# Band gap and ionisation energy of films that contain silicon

For 17 films that contain silicon I computed the band gap and ionisation energy with r2SCAN+rVV10. The calculations were carried out in the unnamed plane-wave code, and the table summarizes the results.

| crystal | crystal structure | film | band gap (eV) | ionisation energy (eV) |
|---|---|---|---|---|
| Sr3SiO(100) | Pnma | 14.1 Å | 0.2 | 1.911 |
| Si5C(100) | I-4m2 | 5.4 Å, H-capped | 0.5 | 4.253 |
| Si3PbC4(11-20) | P3m1 | 8.1 Å | 0.4 | 4.361 |
| Si3Ge(11-20) | R3m | 15.5 Å, H-capped | 1.0 | 4.657 |
| Si2Sn(11-20) | P3m1 | 8.3 Å, H-capped | 1.4 | 4.766 |
| Si5Ge(11-20) | P3m1 | 7.8 Å, H-capped | 1.4 | 4.821 |
| WSiC2(11-20) | P3m1 | 4.6 Å | 0.3 | 4.920 |
| SiC2(11-20) | P3m1 | 8.8 Å | 0.1 | 5.037 |
| Si2Ge(11-20) | P3m1 | 3.9 Å, H-capped | 2.4 | 5.155 |
| ZrSiO4(101) | I4_1/a | 12.9 Å | 4.1 | 6.095 |
| MgSiO3(110) | Cmcm | 7.7 Å | 3.4 | 6.326 |
| Y2Si2O7(110) | C2/m | 10.7 Å | 4.8 | 6.513 |
| SiGeN2O(010) | Cm | 7.5 Å | 2.1 | 6.746 |
| Si2N2O(010) | Cmc2_1 | 11.0 Å | 3.7 | 6.797 |
| ThHfSi2O8(100) | I-4m2 | 3.4 Å | 4.2 | 7.254 |
| Cs2SiF6(110) | Fm-3m | 9.4 Å | 7.4 | 8.264 |
| SiGeO4(110) | I4_1md | 4.3 Å | 4.0 | 9.078 |

I find the highest ionisation energy for SiGeO4(110) (9.078 eV) and the lowest ionisation energy for Sr3SiO(100) (1.911 eV). The band gap and the ionisation energy broadly go together in this table. A larger band gap usually comes with a higher ionisation energy. This does not hold for Si5C(100) and SiC2(11-20). Although Si5C(100) has the larger band gap (0.5 eV against 0.1 eV), its ionisation energy (4.253 eV) is lower than that of SiC2(11-20) (5.037 eV).